Table of bulk modulus and volume per atom for crystals of two elements

The bulk modulus and volume per atom given here for 11 crystals of two elements are calculated values, obtained with SevenNet-l3i5 in SevenNet 0.13.0.

```
crystal           bulk modulus (GPa)  volume per atom (Å³)
Li11Co2 (I-43m)                   23                 16.47
SnTe (rock salt)                  39                 32.96
FeCo (CsCl type)                  68                 11.48
Si5Sn (P3m1)                      69                 22.69
MnF2 (P4_2/mnm)                   78                 13.79
CoCu (WC type)                   199                 11.43
Ge3N4 (Fd-3m)                    217                 10.27
CoNi4 (I4/m)                     222                 10.82
CuIr (CsCl type)                 222                 13.17
Co2Ir (Immm)                     225                 12.05
SiO2 (I4_1/amd)                  225                  8.83
```

In most cases, the volume per atom is smaller where the bulk modulus is higher. The tendency is not followed by Co2Ir and Ge3N4. Although the bulk modulus of Co2Ir is higher (225 GPa against 217 GPa), its volume per atom is larger than that of Ge3N4 (12.05 Å³ against 10.27 Å³). FeCo and Si5Sn are nearly alike in bulk modulus (68 GPa and 69 GPa) yet differ clearly in volume per atom (11.48 Å³ and 22.69 Å³).